Ionisation energy, electron affinity and band gap computed for sheets that contain selenium

For 10 sheets that contain selenium, the ionisation energy, electron affinity and band gap were calculated with vdW-DF-cx in VASP and are given in the table. The crystal structures were relaxed with PBE+D3(BJ) before these calculations.

| crystal | form | ionisation energy (eV) | electron affinity (eV) | band gap (eV) |
|---|---|---|---|---|
| PtSe2 | 2 layers | 4.915 | 4.730 | 0.19 |
| GeSn2Se6 | single layer | 5.878 | 5.533 | 0.34 |
| In2SeS | 2 layers | 5.884 | 4.699 | 1.18 |
| GeAsSe | 3 layers | 5.625 | 4.087 | 1.54 |
| ZrHf2Se6 | 2 layers | 5.558 | 5.235 | 0.32 |
| Mo2Se3S | 2 layers | 5.511 | 4.362 | 1.15 |
| WMoSe4 | single layer | 5.327 | 3.803 | 1.52 |
| SnSe2 | 3 layers | 5.995 | 5.402 | 0.59 |
| WSe2 | 3 layers | 4.989 | 3.928 | 1.06 |
| Al2TeSe | 2 layers | 5.425 | 4.009 | 1.42 |

A tendency is seen for the band gap to be smaller in crystals whose electron affinity is larger. This does not hold for GeSn2Se6 and PtSe2. The electron affinity of GeSn2Se6 is larger, 5.533 eV against 4.730 eV, while its band gap is larger, 0.34 eV against 0.19 eV. Despite almost equal values of electron affinity, 4.730 eV for PtSe2 and 4.699 eV for In2SeS, the band gap is 0.19 eV for the one and 1.18 eV for the other. The band gap ranges from 0.19 eV for PtSe2 to 1.54 eV for GeAsSe.